The table lists the band gap and surface energy of 16 films with (001) faces that contain fluorine, calculated with PBEsol in GPAW 26.7.0.

```
crystal        crystal structure    film  band gap (eV)  surface energy (J/m²)
CaF2(001)                   Pnma  13.9 Å          6.561                   0.53
CsReN2F2(001)               C2/c  12.2 Å          1.603                   0.11
NaMoF6(001)                Fm-3m  12.5 Å          0.000                   0.08
NaAsF6(001)                Fm-3m  12.1 Å          5.093                   0.08
CaZnF4(001)               I4_1/a   8.2 Å          5.052                   0.48
KF(001)                rock salt  10.6 Å          5.346                   0.19
K2MgH2F2(001)             I4/mmm   6.6 Å          3.460                   0.14
PdF2(001)                 rutile   6.9 Å          0.000                   0.61
SnF2(001)               P4_12_12   8.2 Å          3.603                   0.08
VF2(001)                  rutile   6.5 Å          0.000                   1.18
PbF2(001)             P2_12_12_1   4.0 Å          4.947                   0.20
MgF2(001)                 rutile   7.6 Å          6.009                   1.06
RbF(001)               rock salt  16.8 Å          5.037                   0.16
RbSO2F(001)               P2_1/m   6.8 Å          4.417                   0.07
SrF2(001)                   Pnma   7.4 Å          6.394                   0.52
CoF2(001)                 rutile   8.0 Å          0.000                   0.78
```

No evident pattern links the band gap to the surface energy among these crystals. No crystal in the table exceeds the surface energy of VF2(001) (1.18 J/m²), and none falls below that of RbSO2F(001) (0.07 J/m²).